The table below lists the transverse speed of sound, c-axis thermal expansion coefficient at 300 K, Grüneisen parameter and heat capacity at 300 K of 8 crystals that contain oxygen, calculated with PET-OMAD-S in UPET 0.3.1.

| crystal | structure | transverse speed of sound (km/s) | c-axis thermal expansion coefficient at 300 K (×10⁻⁶/K) | Grüneisen parameter at 300 K | isobaric heat capacity at 300 K (J/(K·mol of atoms)) |
|---|---|---|---|---|---|
| BeSO4 | I-4 | 3.8 | −5.36 | 0.32 | 14 |
| Mg2SiGeO6 | R3 | 5.0 | 7.42 | 1.27 | 17 |
| CoPtO2 | R-3m | 3.0 | 4.54 | 1.32 | 18 |
| GaCuO2 | P6_3/mmc | 3.0 | −0.89 | 1.11 | 20 |
| KNbO2 | P6_3/mmc | 4.0 | 13.74 | 1.59 | 20 |
| InAuO2 | P6_3/mmc | 2.0 | 3.41 | 0.89 | 21 |
| Rb2HgO2 | I4/mmm | 1.5 | 12.55 | 1.41 | 23 |
| Ag2O | CdI2 type | 1.8 | 53.49 | 1.48 | 24 |

As a rule, the crystals whose transverse speed of sound is higher are those whose heat capacity at 300 K is lower. The tendency is not without exceptions. Not every pair follows the trend, however. KNbO2 has a higher transverse speed of sound than CoPtO2, with 4.0 km/s compared with 3.0 km/s, but its heat capacity at 300 K of 20 J/(K·mol of atoms) is higher than the 18 J/(K·mol of atoms) of CoPtO2.